**Computed formation energy and maximum zone-centre phonon frequency without LO shift for a set of crystals that contain hafnium**

For 18 crystals that contain hafnium, the formation energy and maximum zone-centre phonon frequency without LO shift were calculated with PBEsol using VASP 6.6.1. The results are given in the table below.

```
crystal,formation energy (eV/atom),"max. phonon at Γ, no LO shift (cm⁻¹)"
HfCd2 (cubic Laves),0.08,261
HfV2 (cubic Laves),0.03,272
HfTlCu3Se4 (P-43m),-0.39,282
ZrHfSiC (P4/mmm),-0.43,477
HfNi2Sn (Heusler),-0.55,178
Hf2TiSi3 (P-3m1),-0.56,396
Hf2Al3Rh (R-3m),-0.68,481
HfInRh2 (Heusler),-0.77,182
Li5HfAs2N (P4/mmm),-0.80,617
HfSi5N8 (F-43m),-1.12,1063
Hf2CN4 (P-3m1),-1.26,2111
Hf2AgN3 (R-3m),-1.33,682
HfGeO4 (P-4m2),-2.48,734
HfTaO4 (P4/mmm),-3.01,586
ZrHfSi2O8 (P-4m2),-3.02,867
KLaHf2O6 (Fm-3m),-3.31,882
KLaHf2O6 (I-42m),-3.38,809
SrCaHf2O6 (Amm2),-3.43,814
```

With 0.08 eV/atom, HfCd2 showed the highest formation energy of all entries. At the other end, the formation energy of SrCaHf2O6 was −3.43 eV/atom. When the crystals were compared pairwise, the one with the higher formation energy usually had the lower maximum zone-centre phonon frequency without LO shift. The trend was broken by Hf2CN4 and KLaHf2O6 (I-42m): although the formation energy was higher for Hf2CN4 (−1.26 eV/atom) than for KLaHf2O6 (I-42m) (−3.38 eV/atom), the maximum zone-centre phonon frequency without LO shift of Hf2CN4 was higher, at 2111 cm⁻¹ against 809 cm⁻¹. Averaged over the 6 crystals that contain oxygen, the formation energy was −3.10 eV/atom, whereas the average over the rest was −0.65 eV/atom.